### Computed minimum direct gap, effective hole mass, mean nearest-neighbour distance and density for crystals of space group Pnma

We tabulate the minimum direct gap, effective hole mass, mean nearest-neighbour distance and density for 6 crystals of space group Pnma. Every entry was calculated. The method is r2SCAN, and the program is VASP.

```
crystal	minimum direct gap (eV)	hole mass (mₑ)	mean nearest-neighbour distance (Å)	density (g/cm³)
SnS	1.488	0.56	2.635	4.89
SrCaSi	0.701	0.50	3.115	2.84
Sr2Si	0.621	0.36	3.204	3.37
MgInBr3	2.640	0.96	2.747	4.29
Ba2CdO3	2.610	2.11	2.417	6.63
GaSnBO4	3.479	1.79	1.650	5.15
```

The highest density belongs to Ba2CdO3, with 6.63 g/cm³. The lowest belongs to SrCaSi, with 2.84 g/cm³. Crystals with a higher density mostly have a larger effective hole mass as well. This is a tendency, not a strict rule. An exception: SnS has a density of 4.89 g/cm³, above the 4.29 g/cm³ of MgInBr3. Its effective hole mass, 0.56 mₑ, is smaller than the 0.96 mₑ of MgInBr3.